Overview of density and mean nearest-neighbour distance in crystals that contain selenium

For 8 crystals that contain selenium, the density and mean nearest-neighbour distance were calculated with PET-OMAD-S in UPET. The results are given below. The mean atomic mass is computed from the formula and is not an output of the calculations.

| crystal | structure | density (g/cm³) | mean nearest-neighbour distance (Å) | mean atomic mass (u) |
|---|---|---|---|---|
| Sr4SeS3 | Pm-3m | 3.98 | 3.015 | 65.7 |
| NaAsSe2 | Cm | 4.40 | 2.488 | 64.0 |
| Hg3Te2Se | I-4m2 | 7.93 | 2.749 | 156.0 |
| Li2YSbSe4 | P2/m | 5.02 | 2.799 | 67.6 |
| Mg4Te2SeS | P4mm | 4.27 | 2.645 | 57.9 |
| YSe | Immm | 6.05 | 2.845 | 83.9 |
| Mg2TeSe | P-6m2 | 4.60 | 2.821 | 63.8 |
| ZnAl2Se4 | I-42m | 4.42 | 2.417 | 62.2 |

Across the table, Hg3Te2Se is at the top end of the density range with 7.93 g/cm³, and Sr4SeS3 is at the bottom end with 3.98 g/cm³. Ranked by mean atomic mass, the crystals largely follow the same ranking in density, but the match is not exact. Sr4SeS3 is an exception to this: its mean atomic mass is higher than that of ZnAl2Se4 (65.7 u against 62.2 u), yet its density is lower (3.98 g/cm³ against 4.42 g/cm³). The lower density of Sr4SeS3 compared with ZnAl2Se4 comes from looser packing, not lighter atoms. The volume per atom is 27.42 Å³ for Sr4SeS3 and 23.36 Å³ for ZnAl2Se4, while the mean atomic mass of Sr4SeS3 is the higher.